For 7 crystals of space group P4_2/mnm, we calculated the elastic constant C44, static permittivity, elastic constant C13 and volume per atom with PBEsol in VASP 6.6.1, and the results are gathered in the table below.

```
crystal  C44 (GPa)  static relative permittivity  C13 (GPa)  volume per atom (Å³)
BaO          12.87                          8.96         54                 26.33
MgO          44.57                          5.67         99                 12.41
Ta2ZnO6      78.82                         36.97        152                 11.48
GeO2        142.26                         13.94        167                  9.43
MgP2O6      168.90                         17.48        141                  8.07
SiO2        241.54                         10.60        185                  7.87
BeO         128.70                          6.91        115                  7.16
```

- Among these crystals, BaO has the largest volume per atom, at 26.33 Å³, and BeO the smallest volume per atom, at 7.16 Å³.
- There is a general tendency for the elastic constant C44 to be lower in crystals whose volume per atom is larger.
- Compare MgP2O6 with BeO. Although the volume per atom of MgP2O6 (8.07 Å³) is larger than that of BeO (7.16 Å³), the elastic constant C44 of MgP2O6 (168.90 GPa) is higher than that of BeO (128.70 GPa).